Table of maximum shift of a host atom, defect formation energy and outward shift of the neighbours for point defects in crystals that contain phosphorus

I calculated the maximum shift of a host atom, defect formation energy and outward shift of the neighbours of 17 point defects in crystals that contain phosphorus with PBE, using VASP, and collect the results in the table below.

```
crystal,crystal structure,defect,max. shift of a host atom (Å),defect formation energy (eV),mean outward shift of neighbours (Å)
In5As3P2,R3m,"As vacancy (site 2 of 3), cell of 29 atoms",0.395,2.342,-0.221
Al4Sb2AsP,Pm,"P vacancy, cell of 31 atoms",1.092,3.492,-0.109
GaIn4AsP4,R3m,"As-on-P antisite (site 3 of 4), cell of 30 atoms",0.071,-0.092,0.068
Y3ZnTlP4,P-43m,"Y vacancy, cell of 35 atoms",0.253,6.327,0.243
Al2Ga2As3P,Cm,"Ga-on-As antisite (site 3 of 3), cell of 32 atoms",0.083,2.873,0.031
InPd5P,P4/mmm,"Pd-on-P antisite, cell of 28 atoms",0.135,3.897,0.135
K2Be2AsP,P-6m2,"Be-on-As antisite, cell of 24 atoms",0.016,4.668,0.016
MgSnP2,I-42d,"Mg-on-Sn antisite, cell of 32 atoms",0.080,1.221,0.014
Ca3Ag3AsP2,P-6,"P vacancy (next to 6 Ag and 3 Ca), cell of 26 atoms",0.090,1.993,-0.061
In3AsPN,P3m1,"As vacancy, cell of 23 atoms",0.316,1.294,-0.168
FePCl,Pmn2_1,"Cl vacancy, cell of 23 atoms",0.129,2.115,0.091
Al2Ga2AsP3,Pmm2,"Al-on-P antisite (site 1 of 2), cell of 32 atoms",0.222,3.529,0.111
In2SbP,P3m1,"P-on-In antisite (next to 1 P and 3 Sb), cell of 36 atoms",0.153,1.421,-0.121
Al2SbP,P-4m2,"P vacancy, cell of 31 atoms",0.507,3.648,-0.252
LaNi2P2,I4/mmm,"P vacancy, cell of 24 atoms",0.346,2.316,0.278
Al3Ga2As2P3,Imm2,"Ga-on-As antisite, cell of 30 atoms",0.130,2.905,0.036
AlGa5As2P4,P3m1,"Ga-on-P antisite (site 4 of 4), cell of 36 atoms",0.089,1.419,0.075
```

In this set, the outward shift of the neighbours is largest for the P vacancy in LaNi2P2 and smallest for the P vacancy in Al2SbP, at 0.278 Å and −0.252 Å respectively. The maximum shift of a host atom and the outward shift of the neighbours show no consistent relation across these crystals. The 3 crystals that contain antimony have a mean outward shift of the neighbours of −0.161 Å, compared with 0.046 Å for the remaining ones. Defect energies are for neutral defects, with atoms taken from or returned to the pure elements.